Here we look at 14 point defects in crystals that contain sulfur. For each one, the change in volume per atom and distance to the site's neighbours were computed with PBEsol, using GPAW, and the results are collected in the table.

| crystal | crystal structure | defect | change in volume (%) | mean distance to neighbours (Å) |
|---|---|---|---|---|
| Ga2GeS | I-42d | As-doped, cell of 32 atoms | 0.850 | 2.48 |
| SnS2 | Fd-3m | 12.5% Al | −2.839 | 2.44 |
| ZnGeCS | I2_12_12_1 | I-doped, cell of 32 atoms | 2.983 | 2.70 |
| Cu2ZnSnS4 | I-42m | Sb-doped, cell of 32 atoms | 0.656 | 2.54 |
| Zn2BeS3 | P3m1 | 25% In | 6.280 | 2.63 |
| GeSeS | I2_12_12_1 | Si-doped, cell of 36 atoms | −0.436 | 2.22 |
| Ga2TeS2 | I4_1md | Zn-doped, cell of 30 atoms | −0.306 | 2.41 |
| LiTiS2 | P-3m1 | 5.56% As | 0.929 | 2.54 |
| PdPtTeS | Pmm2 | 25% Bi | 4.468 | 2.84 |
| LaCuSO | P4/nmm | As-doped, cell of 32 atoms | 1.114 | 2.41 |
| ZnCo2S4 | spinel | Mn-doped, cell of 28 atoms | 0.832 | 2.29 |
| ZnAlGaS4 | I-4 | B-doped, cell of 35 atoms | −3.063 | 1.96 |
| CdZnS2 | P3m1 | 5.56% As | 0.809 | 2.42 |
| MgZnCdS3 | P3m1 | Br-doped, cell of 24 atoms | 2.352 | 2.77 |

- The largest distance to the site's neighbours belongs to PdPtTeS with 25% Bi (2.84 Å), the smallest to B-doped ZnAlGaS4 (1.96 Å).
- As a rough rule, crystals with a larger change in volume per atom also tend to have a larger distance to the site's neighbours.
- The trend breaks for As-doped LaCuSO and Sb-doped Cu2ZnSnS4: As-doped LaCuSO has a larger change in volume per atom (1.114 %, against 0.656 % for Sb-doped Cu2ZnSnS4), but the distance to the site's neighbours of As-doped LaCuSO is smaller, at 2.41 Å against 2.54 Å.
- Averaged over the 3 crystals that contain gallium, the distance to the site's neighbours is 2.28 Å, compared with 2.53 Å for the remaining crystals.